# Computed density, lattice parameter a and band gap for crystals of space group P3m1 that contain phosphorus

Calculated values of the density, lattice parameter a and band gap are reported for 10 crystals of space group P3m1 that contain phosphorus. VASP was used throughout, with SCAN as the method. The mean atomic mass is included for reference and is derived from the chemical formula rather than from the calculations.

```
crystal,mean atomic mass (u),density (g/cm³),a (Å),band gap (eV)
GaInSbP,84,5.197,4.222,0.16
In6As3P2N,82,5.463,4.133,0.00
In3AsP2,80,5.045,4.210,0.54
Ca2PI,60,3.012,4.347,2.38
In2BP3,56,4.433,3.863,0.16
Mg2PI,52,3.418,4.028,2.54
AlInP2,51,3.707,3.999,1.75
Mg2PBr,40,2.908,3.952,2.51
Al6As3P2N,39,3.241,3.823,0.54
Mg2PCl,29,2.231,3.915,2.35
```

On the whole, crystals with a higher mean atomic mass are found to have a larger lattice parameter a. An exception is found for In6As3P2N and Ca2PI. The mean atomic mass of In6As3P2N is higher (82 u against 60 u), yet its lattice parameter a is smaller (4.133 Å against 4.347 Å). An additional counterexample is provided by In2BP3 relative to AlInP2. The higher mean atomic mass is found for In2BP3 (56 u, as opposed to 51 u), while the lattice parameter a of In2BP3, at 3.863 Å, is smaller than that of AlInP2 at 3.999 Å. The lattice parameter a rises consistently along the series Mg2PCl 3.915 Å, Mg2PBr 3.952 Å, Mg2PI 4.028 Å, in which one element is exchanged for the one below it in the same group. The smallest lattice parameter a is obtained for Al6As3P2N, with 3.823 Å, and the largest for Ca2PI, with 4.347 Å.